The table below lists the formation energy, lattice parameter a, Young's modulus and elastic constant C12 of 7 crystals with the rock-salt structure, all calculated with RPBE in VASP.

| crystal | formation energy (eV/atom) | a (Å) | Young's modulus (GPa) | C12 (GPa) |
|---|---|---|---|---|
| CrN | -0.2278 | 4.1979 | 292.5 | 122 |
| NbN | -0.8180 | 4.4388 | 316.1 | 136 |
| ScN | -1.7359 | 4.5521 | 346.8 | 102 |
| HfN | -1.5579 | 4.5602 | 374.8 | 109 |
| ZrN | -1.5768 | 4.6195 | 355.9 | 107 |
| GeTe | -0.0512 | 6.0732 | 89.2 | 0 |
| PbTe | -0.4322 | 6.6416 | 55.2 | 6 |

The two ends of the range in lattice parameter a are marked by PbTe, with 6.6416 Å, and by CrN, with 4.1979 Å. On the whole, the elastic constant C12 runs against the lattice parameter a, with crystals of larger lattice parameter a mostly showing a lower elastic constant C12. Comparing NbN with CrN shows a departure from the tendency: NbN has the larger lattice parameter a (4.4388 Å versus 4.1979 Å) but the higher elastic constant C12 (136 GPa versus 122 GPa).